Net spin moment per atom, formation energy and volume per atom for crystals of space group C2/m that contain iron

For 6 crystals of space group C2/m that contain iron, the net spin moment per atom, formation energy and volume per atom were calculated in VASP 6.6.1 with PBE. The results are tabulated here. Mean atomic mass is taken from the formula, not from the calculations.

```
crystal	net moment per atom (μB)	formation energy (eV/atom)	volume per atom (Å³)	mean atomic mass (u)
V6Fe11B5	0.485	-0.233	10.31	44
YAl9Fe3	0.248	-0.389	15.08	38
MnFeB8	0.049	-0.218	7.32	20
Y3Ga9Fe2	0.000	-0.471	17.69	72
Ca3Zn2Fe2P4	0.000	-0.627	19.02	44
Lu4Fe3B6	0.000	-0.441	12.98	72
```

In most cases, the net spin moment per atom is larger where the formation energy is higher. MnFeB8 runs against this: its formation energy is higher than that of V6Fe11B5 (−0.218 eV/atom against −0.233 eV/atom), yet its net spin moment per atom is smaller (0.049 μB against 0.485 μB).

Volumes from PBE tend to be slightly too large, which makes the densities slightly too low.